The transverse speed of sound, formation energy and Young's modulus of crystals of space group P3m1

Below are calculated values of the transverse speed of sound, formation energy and Young's modulus for 12 crystals of space group P3m1. The method is LDA, and the program is CP2K 2026.2.

| crystal | transverse speed of sound (km/s) | formation energy (eV/atom) | Young's modulus (GPa) |
|---|---|---|---|
| Zn3HgSe2S2 | 2.139 | -0.637 | 72.31 |
| Al3AsP2 | 4.025 | -0.585 | 118.82 |
| Al4As3P | 3.514 | -0.523 | 108.71 |
| Zn2Hg2SeS3 | 1.835 | -0.516 | 60.03 |
| AlGaInAs3 | 2.730 | -0.320 | 95.05 |
| GaIn2AsP2 | 2.704 | -0.257 | 94.05 |
| CdHg2Te2S | 1.399 | -0.241 | 38.86 |
| GaIn2SbP2 | 2.556 | -0.203 | 86.50 |
| Al3BiSbAs | 2.534 | -0.184 | 80.74 |
| GaBP2 | 4.717 | -0.172 | 206.96 |
| GaIn2BiP2 | 2.251 | -0.135 | 77.40 |
| Si3C | 4.731 | 0.299 | 160.10 |

As a tendency, the Young's modulus is higher in crystals whose transverse speed of sound is higher. This does not hold for every pair. Si3C does not fit the pattern when set beside GaBP2. Its transverse speed of sound is higher (4.731 km/s against 4.717 km/s). Its Young's modulus is lower (160.10 GPa against 206.96 GPa).

At the top of the range in transverse speed of sound stands Si3C, with 4.731 km/s. At the bottom stands CdHg2Te2S, with 1.399 km/s. The 3 crystals that contain sulfur have a mean transverse speed of sound of 1.791 km/s. For the others, the mean is 3.307 km/s.